**Maximum shift of a host atom and outward shift of the neighbours calculated for point defects in crystals that contain copper**

The table below lists the maximum shift of a host atom and outward shift of the neighbours of 13 point defects in crystals that contain copper, all calculated with EAM in LAMMPS.

| crystal | crystal structure | defect | max. shift of a host atom (Å) | mean outward shift of neighbours (Å) |
|---|---|---|---|---|
| NiCuPt | half-Heusler | Cu vacancy, cell of 23 atoms | 0.7 | -0.234 |
| AlCuAg | P3m1 | Ag-on-Cu antisite, cell of 27 atoms | 0.0 | 0.034 |
| AlCu2Ag | P3m1 | Cu-on-Al antisite, cell of 36 atoms | 0.1 | -0.031 |
| AlCu | R-3m | Al-on-Cu antisite, cell of 36 atoms | 0.1 | 0.022 |
| Ta2Cu3Ag | P3m1 | Ag-on-Ta antisite (next to 6 Cu and 6 Ta), cell of 24 atoms | 0.1 | 0.008 |
| CoCuAg2 | Cm | Cu vacancy (next to 5 Ag, 2 Co and 5 Cu), cell of 23 atoms | 0.1 | -0.041 |
| MgCu2 | cubic Laves | Mg vacancy, cell of 23 atoms | 0.0 | -0.023 |
| AlNiCuAg | F-43m | Cu vacancy, cell of 31 atoms | 0.4 | -0.165 |
| TiAlCu | P3m1 | Cu-on-Ti antisite, cell of 27 atoms | 0.1 | -0.032 |
| AlCuPt2 | Pmmm | Cu vacancy, +1% biaxial strain in the (100) plane, cell of 31 atoms | 0.1 | -0.042 |
| AlCu3 | P4/mmm | Al-on-Cu antisite (site 2 of 2), cell of 32 atoms | 0.1 | 0.028 |
| Al3Cu2 | Immm | Al vacancy (next to 7 Al and 5 Cu), cell of 34 atoms | 0.1 | -0.042 |
| Cu | P6_3/mmc | Cu vacancy (site 1 of 2), cell of 35 atoms | 0.0 | -0.021 |

As a broad tendency, the crystals with the larger maximum shift of a host atom are those with the smaller outward shift of the neighbours, but the tendency admits exceptions. One departure from the rule is found in the Al-on-Cu antisite in AlCu3, whose maximum shift of a host atom of 0.1 Å is larger than the 0.0 Å of the Mg vacancy in MgCu2, while its outward shift of the neighbours of 0.028 Å is larger than the -0.023 Å of the Mg vacancy in MgCu2. The comparison of the Al-on-Cu antisite in AlCu with the Cu vacancy in Cu likewise runs against the trend. The maximum shift of a host atom of the Al-on-Cu antisite in AlCu is larger (0.1 Å versus 0.0 Å), but its outward shift of the neighbours of 0.022 Å is larger than the -0.021 Å of the Cu vacancy in Cu.